### Crystals of four elements: formation energy, volume per atom and density

For 9 crystals of four elements the formation energy, volume per atom and density were computed with PBEsol, using GPAW 26.7.0, and the results are listed below. Keep in mind that the average atomic mass is simply worked out from the formula and involves no calculation of the crystal.

```
crystal      structure  formation energy (eV/atom)  mean atomic mass (u)  volume per atom (Å³)  density (g/cm³)
CuAgAu4Sn6        P3m1                      -0.170                139.30                  21.8            10.62
ScGeSbTe4           P2                      -0.387                107.11                  29.3             6.07
ZrHfTi2Ge4        Pmm2                      -0.559                 82.00                  17.0             7.99
CsKAg2O2          Immm                      -0.772                 69.96                  24.2             4.80
W2Mo2Si7Ge          Pm                      -0.466                 69.07                  13.6             8.46
HfAl2PbO6          R32                      -2.585                 53.56                  10.4             8.52
RbKCd2F6        P4/mmm                      -2.407                 46.34                  17.0             4.54
RbNaH2O2            Pm                      -1.290                 23.75                  15.8             2.50
Mg3ZnSi4O12         C2                      -2.679                 22.13                  11.0             3.33
```

On the whole, the mean atomic mass rises along with the volume per atom: where the volume per atom is larger, the mean atomic mass is usually higher too. An example that does not fit is RbKCd2F6 against W2Mo2Si7Ge: 17.0 Å³ against 13.6 Å³ in volume per atom, but 46.34 u against 69.07 u in mean atomic mass, so the mean atomic mass of RbKCd2F6 is lower. Of all the entries, ScGeSbTe4 comes out with the largest volume per atom (29.3 Å³) and HfAl2PbO6 with the smallest (10.4 Å³).

Some of these crystals exist only on paper, and calculations like these do not show whether all of them can be made.